Crystals that contain bismuth: calculated mean nearest-neighbour distance and maximum zone-centre phonon frequency without LO shift

Here we give the mean nearest-neighbour distance and maximum zone-centre phonon frequency without LO shift for 13 crystals that contain bismuth. These are calculated values, obtained with PET-OMat-S in UPET 0.3.1.

```
crystal,structure,mean nearest-neighbour distance (Å),"max. phonon at Γ, no LO shift (cm⁻¹)"
InCu3AgBi,P-6m2,2.6657,169.25
CaCuBi,half-Heusler,2.9027,179.35
CeMgBiSb,P4/nmm,3.1367,227.18
GaIn4Bi2P3,Imm2,2.6593,286.63
Al5Bi2Sb3,R3m,2.7196,309.40
AgGe2BiP4,I-4,2.4387,341.95
FeMoBiP,Pm,2.4489,377.34
Ba2TaBiS6,R-3,2.6261,391.48
AlRu2BiO6,R3,2.0015,579.52
NiSnBi2O8,C2/m,1.9469,618.68
ScBiO3,R3c,2.1227,627.96
KScTaBiO6,P4mm,2.1549,750.65
VBi2AsO8,I-4,1.8629,773.82
```

Sorting the table by mean nearest-neighbour distance shows the maximum zone-centre phonon frequency without LO shift mostly decreasing as the mean nearest-neighbour distance increases. Compare CeMgBiSb and InCu3AgBi. The mean nearest-neighbour distance of CeMgBiSb (3.1367 Å) is larger than that of InCu3AgBi (2.6657 Å), but the maximum zone-centre phonon frequency without LO shift of CeMgBiSb (227.18 cm⁻¹) is higher than that of InCu3AgBi (169.25 cm⁻¹). The maximum zone-centre phonon frequency without LO shift ranges from 169.25 cm⁻¹ for InCu3AgBi to 773.82 cm⁻¹ for VBi2AsO8. Averaged over the 5 crystals that contain oxygen, the maximum zone-centre phonon frequency without LO shift is 670.13 cm⁻¹. For the remaining crystals the mean is 285.32 cm⁻¹.